### Calculated density, band gap and lattice parameter a of crystals with the half-Heusler structure that contain oxygen

The data cover 6 crystals with the half-Heusler structure that contain oxygen. Their density, band gap and lattice parameter a were computed in GPAW at the PBEsol level. The mean atomic mass follows directly from the formula of each crystal.

| crystal | density (g/cm³) | mean atomic mass (u) | band gap (eV) | a (Å) |
|---|---|---|---|---|
| KNaO | 2.402 | 26.0 | 1.8 | 6.00 |
| LaOF | 6.269 | 58.0 | 4.9 | 5.69 |
| NaAgO | 5.589 | 49.0 | 0.0 | 5.59 |
| YOF | 5.431 | 41.3 | 5.8 | 5.33 |
| NaCuO | 4.689 | 34.2 | 0.0 | 5.26 |
| NaLiO | 2.196 | 15.3 | 3.0 | 5.18 |

The largest value of the density is 6.269 g/cm³, for LaOF. The smallest is 2.196 g/cm³, for NaLiO. The order by density and the order by mean atomic mass are identical for every crystal in the table. Measured band gaps are usually larger than those calculated with PBEsol.